## Computed Fermi velocity and density of states at the Fermi level of selected crystals of two elements

For 12 crystals of two elements, the Fermi velocity and density of states at the Fermi level were calculated with PBE, using GPAW, and are summarised in the table. All calculations were performed on structures relaxed with PBEsol. Unlike the other values, the mean atomic mass was not calculated but taken from the formula.

| crystal | structure | mean atomic mass (u) | mean Fermi velocity (×10⁵ m/s) | DOS at the Fermi level (states/eV per atom) |
|---|---|---|---|---|
| VFe2 | CdI2 type | 54.21 | 2.717 | 1.34 |
| NiSi | Pmmn | 43.39 | 5.870 | 0.27 |
| InS | rock salt | 73.44 | 7.452 | 0.53 |
| CoSi | rock salt | 43.51 | 4.684 | 0.65 |
| CoSi | P6_3/mmc | 43.51 | 3.508 | 0.84 |
| NiSi | P6_3/mmc | 43.39 | 7.127 | 0.46 |
| BaGe | Cmcm | 104.98 | 3.344 | 0.35 |
| VCo2 | CdI2 type | 56.27 | 2.656 | 1.34 |
| Al3Cu | I4/mmm | 36.12 | 12.756 | 0.34 |
| TaSi2 | fluorite | 79.04 | 5.648 | 0.78 |
| VMn2 | CdI2 type | 53.61 | 3.282 | 1.18 |
| VCr2 | CdI2 type | 51.64 | 3.621 | 1.07 |

A higher Fermi velocity mostly goes with a lower density of states at the Fermi level. The tendency does not hold for TaSi2 compared with BaGe. With Fermi velocity values of 5.648 ×10⁵ m/s and 3.344 ×10⁵ m/s, their densities of states at the Fermi level are 0.78 states/eV per atom and 0.35 states/eV per atom, so the density of states at the Fermi level of TaSi2 is higher. Another exception is given by InS and NiSi (Pmmn). Although InS has a higher Fermi velocity than NiSi (Pmmn), 7.452 ×10⁵ m/s versus 5.870 ×10⁵ m/s, a density of states at the Fermi level of 0.53 states/eV per atom is computed for it, which is higher than the 0.27 states/eV per atom of NiSi (Pmmn). Averaged over the 4 crystals that contain vanadium, the density of states at the Fermi level is 1.23 states/eV per atom. For the remaining crystals the average is 0.53 states/eV per atom. Nearly equal values of the Fermi velocity are found for BaGe and VMn2 (3.344 ×10⁵ m/s, 3.282 ×10⁵ m/s), but the density of states at the Fermi level is clearly different (0.35 states/eV per atom against 1.18 states/eV per atom).